Table of formation energy, band gap and volume per atom for crystals that contain aluminium

Listed below are the formation energy, band gap and volume per atom of 10 crystals that contain aluminium. The numbers come from calculations with rSCAN as the method and GPAW as the code.

| crystal | structure | formation energy (eV/atom) | band gap (eV) | volume per atom (Å³) |
|---|---|---|---|---|
| AlGaSe5 | I-4 | -0.5678 | 1.9 | 25.21 |
| AlAs | zinc blende | -0.6482 | 1.8 | 22.89 |
| Al2AsP | Cm | -0.7068 | 1.8 | 21.64 |
| AlBPN | P3m1 | -0.8806 | 1.6 | 11.44 |
| AlSb | zinc blende | -0.2948 | 1.5 | 29.35 |
| AlGa5As6 | P3m1 | -0.4911 | 1.1 | 22.91 |
| AlRu | WC type | -0.5050 | 0.0 | 13.86 |
| TiTaAlW | P4mm | -0.2506 | 0.0 | 16.42 |
| AlSbP2 | P3m1 | -0.1458 | 0.0 | 26.51 |
| AlGaSbAs | P3m1 | -0.3357 | 0.0 | 26.07 |

As a rule, where the formation energy is higher, the band gap is smaller. Compare AlGaSe5 with AlBPN: although AlGaSe5 has the higher formation energy, -0.5678 eV/atom as opposed to -0.8806 eV/atom, its band gap (1.9 eV) is larger than that of AlBPN (1.6 eV). Likewise, the formation energy of AlSb is higher than that of AlRu, with -0.2948 eV/atom against -0.5050 eV/atom, while the band gap of AlSb is larger, at 1.5 eV against 0.0 eV.